# Crystals of the Cu3Au type: lattice parameter a and density

All values in the table are calculated results: the lattice parameter a and density of 16 crystals of the Cu3Au type, obtained with PBE in VASP.

| crystal | a (Å) | density (g/cm³) |
|---|---|---|
| Si3O | 3.7403 | 3.18 |
| SrB3 | 3.8448 | 3.51 |
| CaMn3 | 4.1573 | 4.74 |
| Ga3S | 4.3248 | 5.01 |
| Ba3Au | 5.6017 | 5.75 |
| BaMn3 | 4.3704 | 6.01 |
| Sn3S | 4.6772 | 6.30 |
| Cu3S | 3.7032 | 7.26 |
| Cu3I | 4.0679 | 7.83 |
| Cr3Cd | 3.7887 | 8.19 |
| ScPd3 | 4.0075 | 9.40 |
| Cu3Pd | 3.7222 | 9.57 |
| CsRh3 | 4.1971 | 9.92 |
| TiRh3 | 3.8466 | 10.40 |
| RePb3 | 4.6510 | 13.33 |
| InPt3 | 4.0461 | 17.55 |

The highest density we found belongs to InPt3, at 17.55 g/cm³. The lowest belongs to Si3O, at 3.18 g/cm³. The lattice parameter a and the density do not seem to be connected in any clear way here. Although ScPd3 and InPt3 are very close in lattice parameter a, at 4.0075 Å and 4.0461 Å, their densities of 9.40 g/cm³ and 17.55 g/cm³ are far apart.

Volumes from PBE tend to be a bit larger than measured ones, which makes the densities a bit too low.